### Crystals of space group P-6m2 and their calculated density of states near the Fermi level, net spin moment per atom and degree of spin polarisation near the Fermi level

We list 8 crystals of space group P-6m2 in the table below. Each row shows the density of states near the Fermi level, net spin moment per atom and degree of spin polarisation near the Fermi level of one crystal. These values were computed with PBE in VASP 6.6.1.

| crystal | DOS within 0.2 eV of the Fermi level (states/eV per atom) | net moment per atom (μB) | degree of spin polarisation (%) |
|---|---|---|---|
| V6CoCu | 1.5 | 0.110 | 3 |
| Ru4SiPb | 1.4 | 0.239 | 30 |
| K2VCS | 0.7 | 0.315 | 53 |
| Co2Pt2SiGe | 0.7 | 0.382 | 35 |
| HfCrN2 | 0.5 | 0.479 | 34 |
| Mn3Cr3Ge2 | 0.8 | 0.502 | 3 |
| Mn3Al3IrSn | 0.7 | 0.706 | 32 |
| Zr3Mn3Sn2 | 1.0 | 1.202 | 11 |

As a rule, a higher degree of spin polarisation near the Fermi level goes with a lower density of states near the Fermi level in this table. Compare Ru4SiPb with Mn3Cr3Ge2. The degree of spin polarisation near the Fermi level is higher for Ru4SiPb (30 % against 3 %). The density of states near the Fermi level is higher for Ru4SiPb (1.4 states/eV per atom against 0.8 states/eV per atom). This runs against the tendency. Among these crystals, the density of states near the Fermi level is highest for V6CoCu (1.5 states/eV per atom). It is lowest for HfCrN2 (0.5 states/eV per atom).